# Calculated density and volume per atom of crystals of space group P6/mmm

The table lists the density and volume per atom of 14 crystals of space group P6/mmm, calculated with PBE in VASP. The column for mean atomic mass is derived from the formula, not from the calculations.

| crystal | density (g/cm³) | volume per atom (Å³) | mean atomic mass (u) |
|---|---|---|---|
| Li3B2 | 1.045 | 13.5 | 8.49 |
| Li5Cl3 | 1.284 | 22.8 | 17.63 |
| Be3SnCl2 | 3.044 | 19.7 | 36.11 |
| Ti2Al3Ru | 4.527 | 17.0 | 46.29 |
| Sc5Mo | 3.810 | 23.3 | 53.46 |
| SrCo2 | 5.554 | 20.5 | 68.50 |
| Y2Fe | 5.558 | 23.3 | 77.89 |
| InSe5 | 5.224 | 27.0 | 84.95 |
| TiTe | 5.227 | 27.9 | 87.73 |
| TaBr4 | 4.513 | 36.8 | 100.11 |
| Cd4Se | 6.100 | 28.8 | 105.72 |
| TiSn5 | 6.185 | 28.7 | 106.90 |
| ErNb2 | 9.052 | 21.6 | 117.69 |
| Rb2Re | 6.352 | 31.1 | 119.05 |

The volume per atom mostly increases with the mean atomic mass, so a higher mean atomic mass usually means a larger volume per atom. ErNb2 and InSe5 run against this tendency. ErNb2 has the higher mean atomic mass of the two (117.69 u against 84.95 u), yet its volume per atom is smaller (21.6 Å³ against 27.0 Å³).

Ti2Al3Ru and Li5Cl3 likewise run against the tendency. With 46.29 u, Ti2Al3Ru has a higher mean atomic mass than Li5Cl3, which has 17.63 u. Nevertheless, the volume per atom of Ti2Al3Ru is smaller: 17.0 Å³ versus 22.8 Å³. A similar mean atomic mass does not guarantee a similar volume per atom. ErNb2 and Rb2Re have a mean atomic mass of 117.69 u and 119.05 u but a volume per atom of 21.6 Å³ and 31.1 Å³. The largest volume per atom in the table belongs to TaBr4, at 36.8 Å³, and the smallest volume per atom to Li3B2, at 13.5 Å³.